# Calculated longitudinal speed of sound, Poisson's ratio and Young's modulus for crystals that contain gallium

Listed below are 16 crystals that contain gallium with their longitudinal speed of sound, Poisson's ratio and Young's modulus, all calculated in UPET 0.3.1 with PET-OMat-S.

```
crystal              longitudinal speed of sound (km/s)  Poisson's ratio  Young's modulus (GPa)
Al2GaB3N6 (Cm)                                     10.3            0.258                  343.9
AlGaBi2 (I-42d)                                     3.2            0.253                   52.3
TiGa2Ag (I-4m2)                                     4.0            0.399                   55.9
Ga3InSb2As2 (P3m1)                                  4.0            0.254                   70.5
Ga3InSb4 (P-43m)                                    3.8            0.256                   62.1
SrScGa8 (C2/m)                                      3.8            0.334                   54.6
Ga3In2As5 (C2)                                      4.3            0.260                   77.9
NaLiGa8 (C2/m)                                      3.4            0.344                   36.8
AlGa2In3Te6 (Cm)                                    3.1            0.300                   44.8
Ca2GaAgSe4 (I-42m)                                  3.5            0.416                   19.2
AlGa2InSb4 (P-4m2)                                  3.8            0.259                   60.6
Ga3BP4 (P-43m)                                      6.6            0.232                  144.8
ScGaInN3 (Imm2)                                     6.3            0.323                  145.4
AlGa3SbAs3 (Pm)                                     4.6            0.237                   87.2
Al4Ga4Sb5As3 (P3m1)                                 4.4            0.248                   75.7
MnGaCo2 (Heusler)                                   6.2            0.282                  260.0
```

The Young's modulus ranges from 19.2 GPa for Ca2GaAgSe4 to 343.9 GPa for Al2GaB3N6. As a rule, the Young's modulus is higher where the longitudinal speed of sound is higher, with some exceptions.

TiGa2Ag has a higher longitudinal speed of sound than Ga3InSb4 (4.0 km/s against 3.8 km/s). Its Young's modulus, at 55.9 GPa, is nevertheless lower than the 62.1 GPa of Ga3InSb4. Ca2GaAgSe4 and AlGaBi2 form a further exception: Ca2GaAgSe4 has the higher longitudinal speed of sound (3.5 km/s against 3.2 km/s), yet its Young's modulus is lower than that of AlGaBi2 (19.2 GPa against 52.3 GPa).